## Volume per atom, formation energy and maximum atomic spin moment of crystals that contain boron

For 12 crystals that contain boron I computed volume per atom, formation energy and maximum atomic spin moment at the PBE+U level in VASP. The table gives the values. I derived the mean atomic mass from each formula. It is not a calculated result.

```
crystal,mean atomic mass (u),volume per atom (Å³),formation energy (eV/atom),max. spin moment of an atom (μB)
MnGaB3O7 (Cmme),22.42,8.8,-2.532,4.7
Ni2BO3F (Pnma),27.88,9.9,-2.080,1.8
Li3MnB3O7 (P-1),15.73,10.2,-2.622,4.6
MnFe2B2O6 (Pnnm),25.84,10.4,-2.236,4.6
Mn2BO4 (P2_1/c),26.38,10.8,-2.359,4.6
Eu2CdB6O12 (R-3),32.06,12.0,-2.872,6.7
CsNiBF6 (Imma),35.16,13.0,-2.595,1.8
GdAl3BC2 (P6_3mc),39.00,13.5,-0.113,6.9
MnPb2B2O6 (P2_1/c),53.36,13.9,-2.221,4.6
Gd3Ni7BP (P6_3/mmc),77.03,14.3,-0.486,6.9
Gd3Pt7B2 (R-3m),154.91,16.9,-0.885,6.9
Eu2BIN2 (P2_1/m),78.27,24.1,-1.477,6.7
```

I find the largest volume per atom for Eu2BIN2 (24.1 Å³) and the smallest for MnGaB3O7 (8.8 Å³). Crystals with a larger volume per atom mostly have a higher mean atomic mass as well. An exception is MnFe2B2O6: its volume per atom (10.4 Å³) is larger than that of Ni2BO3F (9.9 Å³), yet its mean atomic mass (25.84 u) is lower than that of Ni2BO3F (27.88 u). I separated the 7 crystals that contain oxygen from the rest. Their mean volume per atom is 10.9 Å³, that of the rest 16.4 Å³.